### Numerical results for point defects in crystals that contain oxygen: maximum gap near the Fermi level and change in volume per atom

Calculations with LDA in VASP 6.6.1 gave the maximum gap near the Fermi level and change in volume per atom of 9 point defects in crystals that contain oxygen, which the table reports.

```
crystal  crystal structure                                                                defect  max. gap near the Fermi level (eV)  change in volume (%)
CsAlO2               Fd-3m                                            Cl-doped, cell of 32 atoms                               4.204                 4.691
ZrO2                P2_1/c                                             Y-doped, cell of 24 atoms                               3.765                 2.492
CaMg3O8                R-3                                            Sr-doped, cell of 48 atoms                               3.298                 2.778
NaNbO3                 R3c                                            Li-doped, cell of 40 atoms                               2.769                -0.927
BaSrO2                R-3m                                             Y-doped, cell of 28 atoms                               2.211                -2.457
SnSiO4                Cmmm                                            Sb-doped, cell of 24 atoms                               1.409                 1.801
KNbO3                   Pm  Re-doped, +2.25% biaxial strain in the (001) plane, cell of 30 atoms                               1.176                -0.163
SiGeO4              I4_1md                                            Bi-doped, cell of 36 atoms                               1.015                 5.304
AlCuO2            P6_3/mmc                                                                25% Pb                               0.305                12.417
```

The maximum gap near the Fermi level ranges from 0.305 eV for AlCuO2 with 25% Pb to 4.204 eV for Cl-doped CsAlO2. The table shows no clear relation between the change in volume per atom and the maximum gap near the Fermi level.